# Basal-plane product of resistivity and mean free path and lattice parameter a of crystals of space group P-4m2 that contain antimony from calculation

All values of basal-plane product of resistivity and mean free path and lattice parameter a in the table refer to 7 crystals of space group P-4m2 that contain antimony and were computed with the unnamed plane-wave code at the r2SCAN level.

```
crystal     basal-plane product of resistivity and mean free path (×10⁻¹⁶ Ω m²)   a (Å)
In2Ag2SnSb                                                                 13.0  4.7515
In2Au2SnSb                                                                 13.5  4.7154
In2Cu2SnSb                                                                 13.0  4.5351
In2Ni2SnSb                                                                 13.4  4.3913
Zr2PdSb3                                                                   14.6  3.9537
Zr2GaSb3                                                                   16.1  3.9332
Zr2CuSb3                                                                   17.5  3.9262
```

The lattice parameter a is largest for In2Ag2SnSb (4.7515 Å) and smallest for Zr2CuSb3 (3.9262 Å). A smaller lattice parameter a is mostly found in crystals whose basal-plane product of resistivity and mean free path is larger. For In2Au2SnSb and In2Cu2SnSb the tendency does not hold. With 13.5 ×10⁻¹⁶ Ω m², the basal-plane product of resistivity and mean free path of In2Au2SnSb is larger than the 13.0 ×10⁻¹⁶ Ω m² of In2Cu2SnSb, yet its lattice parameter a, 4.7154 Å, is larger than 4.5351 Å. In the series In2Cu2SnSb 4.5351 Å, In2Ag2SnSb 4.7515 Å, In2Au2SnSb 4.7154 Å, in which a single element is replaced by the next one down its group, the lattice parameter a does not change monotonically.

Whether each of these crystals can actually be made cannot be decided from such calculations, and some are known only on paper.